## Calculated values of formation energy, maximum zone-centre phonon frequency without LO shift and minimum optical phonon frequency across crystals that contain tantalum

The table that follows reports the formation energy, maximum zone-centre phonon frequency without LO shift and minimum optical phonon frequency of 10 crystals that contain tantalum, each calculated with PBEsol in Quantum ESPRESSO.

| crystal | structure | formation energy (eV/atom) | max. phonon at Γ, no LO shift (cm⁻¹) | min. optical phonon at Γ (cm⁻¹) |
|---|---|---|---|---|
| Sr2TaAlO6 | Fm-3m | -3.184 | 863.34 | -55 |
| ScTaO4 | P-4m2 | -3.160 | 683.80 | -126 |
| YTaO4 | P-4m2 | -3.155 | 664.63 | -165 |
| CaTa2O6 | P4_2/mnm | -3.033 | 873.55 | 49 |
| TaAlO4 | P-4m2 | -2.813 | 771.32 | -58 |
| NaTaS3 | R3c | -0.964 | 474.92 | 39 |
| TaCu3S4 | P-43m | -0.630 | 413.12 | 88 |
| TaNb2W5 | I4/mmm | -0.076 | 265.37 | 142 |
| TaW5Mo2 | I4/mmm | -0.051 | 261.89 | 124 |
| TaNi2Pb | Heusler | 0.128 | 158.22 | 110 |

Among these crystals, TaNb2W5 has the highest minimum optical phonon frequency at 142 cm⁻¹, while YTaO4 has the lowest at -165 cm⁻¹. In general, the formation energy is higher where the minimum optical phonon frequency is higher, although the trend is not strict. An exception is Sr2TaAlO6: its minimum optical phonon frequency is higher than that of YTaO4 (-55 cm⁻¹ against -165 cm⁻¹), yet its formation energy is lower (-3.184 eV/atom against -3.155 eV/atom). Averaged over the 5 crystals that contain oxygen, the minimum optical phonon frequency is -71 cm⁻¹, compared with 101 cm⁻¹ for the remaining ones.

In the phonon table, negative frequencies stand for imaginary modes, which indicate that the structure is not stable in this form.